The table lists the defect formation energy and maximum gap near the Fermi level of 18 point defects in crystals that contain gallium. I calculated all values with PBE in Quantum ESPRESSO.

| crystal | crystal structure | defect | defect formation energy (eV) | max. gap near the Fermi level (eV) |
|---|---|---|---|---|
| AlGaIn2N4 | Cm | Al-on-In antisite (site 1 of 2), cell of 32 atoms | -2.74 | 0.867 |
| GaAlN2 | P3m1 | Al-on-Ga antisite, cell of 36 atoms | -1.88 | 2.801 |
| Al5Ga3As8 | P3m1 | O interstitial, cell of 49 atoms | -1.43 | 0.862 |
| Al3GaSb2P2 | P-4m2 | Al-on-Ga antisite, cell of 32 atoms | -0.05 | 0.857 |
| Al2Ga3InP6 | Pm | In-on-Al antisite (site 1 of 2), cell of 24 atoms | 0.96 | 1.450 |
| Al3Ga2In3N8 | P3m1 | N vacancy (next to 1 Ga and 3 In), cell of 47 atoms | 1.20 | 0.398 |
| AlGaS3 | C2/m | Al interstitial, cell of 31 atoms | 1.37 | 0.848 |
| AlGa4InN6 | P3m1 | In-on-Ga antisite (site 2 of 4), cell of 36 atoms | 1.38 | 0.838 |
| Ga5InN6 | Pm | N vacancy (site 5 of 6), cell of 23 atoms | 1.78 | 1.531 |
| Al3Ga3As2P4 | Pmm2 | As-on-Al antisite (site 1 of 3), cell of 24 atoms | 2.52 | 0.219 |
| Al3Ga2As2P3 | Cm | As-on-Al antisite (next to 4 P), cell of 30 atoms | 2.62 | 0.557 |
| TiGaCl6 | – | Ti vacancy, sheet, cell of 31 atoms | 3.37 | 1.970 |
| Al2Ga3InN6 | P3m1 | N interstitial, cell of 37 atoms | 3.88 | 0.437 |
| AlGaIn2O6 | P-6m2 | Ga interstitial, cell of 31 atoms | 4.42 | 0.933 |
| GaAl3N4 | R-3m | N vacancy (next to 6 Al), cell of 31 atoms | 5.09 | 1.711 |
| Al5GaIn2N8 | P3m1 | N vacancy (site 7 of 8), cell of 47 atoms | 5.25 | 1.061 |
| GaCuO2 | P6_3/mmc | Ga vacancy, −1% biaxial strain in the (0001) plane, cell of 31 atoms | 6.49 | 1.000 |
| Al3Ga2InN6 | Cm | Al vacancy (site 1 of 3), cell of 35 atoms | 8.94 | 1.157 |

The defect formation energy is highest for the Al vacancy in Al3Ga2InN6 (8.94 eV) and lowest for the Al-on-In antisite in AlGaIn2N4 (-2.74 eV). Knowing the maximum gap near the Fermi level of a crystal in this set says little about its defect formation energy.

I treat the defects as neutral and give their energies for atoms exchanged with the pure elements.